### Results for crystals of space group Immm: formation energy, mean nearest-neighbour distance, band gap and density

The formation energy, mean nearest-neighbour distance, band gap and density given here for 8 crystals of space group Immm were obtained by calculation, with rev-vdW-DF2 as the method and VASP 6.6.1 as the code.

| crystal | formation energy (eV/atom) | mean nearest-neighbour distance (Å) | band gap (eV) | density (g/cm³) |
|---|---|---|---|---|
| Ca2MgS3 | -2.08 | 2.7077 | 2.5 | 2.634 |
| Ca2MgSe3 | -1.81 | 2.8359 | 2.2 | 3.918 |
| Al3Sb2N | -0.18 | 2.3332 | 0.0 | 4.842 |
| ZnSn2F6 | -2.30 | 2.1572 | 3.0 | 5.122 |
| ZnCd2F6 | -2.26 | 2.2308 | 2.9 | 5.974 |
| Ga3Sb2N | 0.07 | 2.3908 | 0.0 | 6.439 |
| In3Sb2N | 0.16 | 2.5857 | 0.0 | 7.123 |
| NiPdW2O8 | -1.64 | 1.9478 | 0.0 | 8.247 |

For most pairs of crystals in the table, the one whose band gap is larger has the lower formation energy. For the 3 entries that contain antimony, the band gap averages 0.0 eV, compared with 2.1 eV for all other entries.